# Crystals of space group R3c: minimum direct gaps

Calculations with PBE0@PBE in GPAW 26.7.0 gave the minimum direct gaps of 10 crystals of space group R3c, which are collected in the table. Before these calculations, the structures were relaxed with PBE, which is not the method used here. The column for mean atomic mass is obtained from the formula of each crystal and not from the calculations.

\begin{tabular}{lrr}
\hline
crystal & minimum direct gap (eV) & mean atomic mass (u) \\
\hline
KTaS3 & 2.16 & 63 \\
NaTaS3 & 2.50 & 60 \\
LiTaS3 & 2.36 & 57 \\
AlInS3 & 3.12 & 48 \\
LiTaO3 & 6.28 & 47 \\
GaInO3 & 3.77 & 47 \\
ZnSnO3 & 3.50 & 46 \\
AlInO3 & 4.53 & 38 \\
AlGaO3 & 6.11 & 29 \\
MgSiO3 & 7.81 & 20 \\
\hline
\end{tabular}

The largest minimum direct gap in the table is that of MgSiO3, at 7.81 eV, and the smallest is that of KTaS3, at 2.16 eV. The data indicate that a smaller minimum direct gap is usually found alongside a higher mean atomic mass. Against the tendency, LiTaO3 shows a higher mean atomic mass than AlInO3 (47 u against 38 u) together with a larger minimum direct gap (6.28 eV against 4.53 eV). The series LiTaS3 2.36 eV, NaTaS3 2.50 eV, KTaS3 2.16 eV replaces one element by the next heavier member of its group each time. The minimum direct gap does not change in one direction along it. The 4 crystals that contain sulfur have a mean minimum direct gap of 2.54 eV. The others have a mean of 5.33 eV.